# The density, mean nearest-neighbour distance and elastic constant C12 of crystals of the CsCl type

Using SIESTA 5.4.2, the density, mean nearest-neighbour distance and elastic constant C12 of 11 crystals of the CsCl type were calculated with optB88-vdW. The results are set out in the table below. The column for mean atomic mass is included for comparison. It is fixed by the formula rather than obtained from the calculations.

| crystal | density (g/cm³) | mean atomic mass (u) | mean nearest-neighbour distance (Å) | C12 (GPa) |
|---|---|---|---|---|
| AlCo | 6.08 | 43.0 | 2.48 | 130 |
| ZnNi | 8.66 | 62.0 | 2.49 | 168 |
| AlCu | 5.54 | 45.3 | 2.60 | 127 |
| AlRu | 7.71 | 64.0 | 2.62 | 141 |
| TiRu | 8.43 | 74.5 | 2.67 | 122 |
| NiSn | 9.01 | 88.7 | 2.77 | 106 |
| MgAg | 5.99 | 66.1 | 2.88 | 55 |
| LiMg | 1.28 | 15.6 | 2.97 | 24 |
| LaAg | 7.49 | 123.4 | 3.29 | 56 |
| LaMg | 4.42 | 81.6 | 3.42 | 28 |
| LaIn | 6.79 | 126.9 | 3.43 | 47 |

The elastic constant C12 ranges from 24 GPa for LiMg to 168 GPa for ZnNi. By and large, the elastic constant C12 falls as the mean nearest-neighbour distance rises in this table, so that a larger mean nearest-neighbour distance usually means a lower elastic constant C12.

Compare LaIn with LiMg. The mean nearest-neighbour distance of LaIn is 3.43 Å, that of LiMg 2.97 Å, and yet the elastic constant C12 of LaIn (47 GPa) is higher than that of LiMg (24 GPa). Among the crystals listed, 3 contain magnesium. Their elastic constant C12 averages 36 GPa, compared with 112 GPa for the others.